The table lists the volume per atom and formation energy of 12 crystals of space group I4/mmm, calculated with PBEsol in the unnamed plane-wave code.

| crystal | volume per atom (Å³) | formation energy (eV/atom) |
|---|---|---|
| Hf2TiMoN4 | 10.6 | -1.477 |
| Sr2MnO4 | 12.5 | -2.546 |
| CoRu8 | 13.0 | 0.126 |
| Mo2Pb3O7 | 13.6 | -1.489 |
| ThAl8Cu4 | 15.3 | -0.289 |
| LaC2 | 16.5 | -0.142 |
| YRu2Ge2 | 17.3 | -0.669 |
| LaRu2As2 | 18.3 | -0.782 |
| Zr2Pb3S7 | 24.5 | -0.880 |
| LaScGe | 24.8 | -0.739 |
| Zr2Pb3Se7 | 27.6 | -0.675 |
| Zr2Pb3Te7 | 32.8 | -0.300 |

Zr2Pb3Te7 has the largest volume per atom in the table, at 32.8 Å³, while Hf2TiMoN4 has the smallest, at 10.6 Å³. The volume per atom and the formation energy do not appear to be related in any consistent way here. Going down the group for one element, as in Zr2Pb3S7 24.5 Å³, Zr2Pb3Se7 27.6 Å³, Zr2Pb3Te7 32.8 Å³, the volume per atom grows with each step.